We calculated the formation energy and bulk modulus of 7 crystals that contain copper with PBEsol as implemented in GPAW, and the values are collected in the table.

```
crystal   structure  formation energy (eV/atom)  bulk modulus (GPa)
Al3Cu        P4/mmm                     -0.1011                99.7
TiAl2Cu        P3m1                     -0.0596               106.4
YSc3Cu4       Im-3m                     -0.2493                91.5
NaCuS        P4/nmm                     -0.6584                54.5
NiCu3    Cu3Au type                      0.0167               188.1
BeCuS2        P-4m2                     -0.6165                94.2
TiCu           Pnma                     -0.0490               136.1
```

When the crystals were compared pairwise, the one with the higher formation energy usually also had the higher bulk modulus. For YSc3Cu4 and BeCuS2, the relation was reversed: YSc3Cu4 had the higher formation energy (-0.2493 eV/atom, compared with -0.6165 eV/atom), yet its bulk modulus (91.5 GPa) was lower than that of BeCuS2 (94.2 GPa). The highest formation energy in the set belonged to NiCu3, at 0.0167 eV/atom, while NaCuS had the lowest formation energy, at -0.6584 eV/atom.